Using LAK in VASP, we calculated the minimum direct gaps of 11 crystals that contain oxygen, and the results are listed below. Structure relaxation was done separately, with PBE, ahead of the calculations reported here. The column for mean atomic mass is taken from the formula of each crystal, not from the calculations.

```
crystal      structure  mean atomic mass (u)  minimum direct gap (eV)
SiO2              Pbcn                    20                    6.459
Li8HfO6            R-3                    22                    6.466
LaH3O3          P6_3/m                    27                    4.096
CsPH2O4         P2_1/m                    29                    5.511
SrAl2SnO6          R32                    36                    1.348
K2NbSbO6         Fm-3m                    39                    2.712
KScSn2O6          Amm2                    42                    2.644
La2LuAl3O9        Cmmm                    45                    4.287
BaTiO3          C222_1                    47                    2.737
TeO2        P2_12_12_1                    53                    3.653
Ag2O             Pn-3m                    77                    0.358
```

Crystals with a higher mean atomic mass tend to have a smaller minimum direct gap, though there are exceptions. Exceptions exist. Take TeO2: its mean atomic mass, 53 u, is higher than that of SrAl2SnO6, 36 u. Yet its minimum direct gap, 3.653 eV, is larger than that of SrAl2SnO6, 1.348 eV. The largest minimum direct gap in the table belongs to Li8HfO6 (6.466 eV). The smallest minimum direct gap belongs to Ag2O (0.358 eV).